# Table of work function and density of states near the Fermi level for films that contain molybdenum

We consider 11 films that contain molybdenum. For each of them, work function and density of states near the Fermi level were calculated with r2SCAN+SOC, using the unnamed plane-wave code. The crystal structures were relaxed beforehand with PBEsol.

| crystal | crystal structure | film | work function (eV) | DOS within 0.2 eV of the Fermi level (states/eV per atom) |
|---|---|---|---|---|
| CoMo(101) | – | 8 Å, Co at the surface | 5.008 | 1.156 |
| CoRhMo2(101) | – | 8 Å, Rh at the surface | 5.159 | 0.996 |
| CoIrMo2(101) | – | 8 Å, Ir at the surface | 5.271 | 0.949 |
| TaWMo2(110) | Heusler | 6.7 Å | 4.732 | 0.941 |
| TaMo2(100) | Fmmm | 9.5 Å | 3.904 | 0.941 |
| CoNiMo2(101) | – | 8 Å, Ni at the surface | 4.901 | 0.772 |
| NbAlMo(11-20) | P3m1 | 6.8 Å | 4.474 | 0.749 |
| AgMo(010) | P2_1/m | 10.2 Å | 4.495 | 0.604 |
| TiMoN2(10-10) | P-3m1 | 7.4 Å | 4.222 | 0.565 |
| NbMoAs2(10-10) | P-3m1 | 14.4 Å | 4.649 | 0.486 |
| ZrHf2MoPb2(001) | Immm | 22.7 Å | 4.084 | 0.447 |

Of all the crystals, CoMo(101) has the highest density of states near the Fermi level, with 1.156 states/eV per atom. At the other end stands ZrHf2MoPb2(001), with 0.447 states/eV per atom. Next we compare the work function with the density of states near the Fermi level. Crystals with a larger work function mostly have a higher density of states near the Fermi level as well. NbMoAs2(10-10) and TaMo2(100) run against this tendency. Although NbMoAs2(10-10) has the larger work function (4.649 eV, compared with 3.904 eV for TaMo2(100)), its density of states near the Fermi level of 0.486 states/eV per atom is lower than the 0.941 states/eV per atom of TaMo2(100). The mean density of states near the Fermi level depends on the group. It is 0.968 states/eV per atom for the 4 crystals that contain cobalt. It is 0.676 states/eV per atom for those that do not.